Computed distance to the site's neighbours, change in volume per atom and substitution energy for point defects in crystals that contain carbon

We worked through 10 point defects in crystals that contain carbon in UPET, computing the distance to the site's neighbours, change in volume per atom and substitution energy of each with PET-OMAD-S, and the results went into the table below.

```
crystal  crystal structure                      defect  mean distance to neighbours (Å)  change in volume (%)  substitution energy (eV)
Ge3C5                P-43m   B-doped, cell of 64 atoms                           1.7349                 -1.55                      -0.3
MoSiC2                P3m1   B-doped, cell of 32 atoms                           1.7422                 -2.04                       1.9
Si8GeC7                 Pm  Ga-doped, cell of 32 atoms                           2.0497                  1.03                       0.8
HfSiC2                 R3m  Al-doped, cell of 28 atoms                           2.1005                  0.94                       0.6
TaC              rock salt  Al-doped, cell of 32 atoms                           2.1751                 -0.72                       1.6
TiMoC2                R-3m  Nb-doped, cell of 28 atoms                           2.1845                  0.75                      -1.2
Nb2PC             P6_3/mmc  Sc-doped, cell of 32 atoms                           2.2523                  0.39                      -0.6
MoC              NiAs type  In-doped, cell of 36 atoms                           2.3082                  1.56                       4.2
Si6GeC3                 Cm  Al-doped, cell of 30 atoms                           2.3410                  5.56                       1.2
In2TeC                 R3m   P-doped, cell of 28 atoms                           2.6182                  2.93                      -3.0
```

Crystals whose change in volume per atom was larger usually had a distance to the site's neighbours that was larger as well, with some exceptions. An exception we marked was Ga-doped Si8GeC7. Its change in volume per atom of 1.03 % was larger than the 0.39 % of Sc-doped Nb2PC, but its distance to the site's neighbours of 2.0497 Å came out smaller than the 2.2523 Å of Sc-doped Nb2PC. We treated the defects as neutral. Their energies assumed that atoms were exchanged with the pure elements.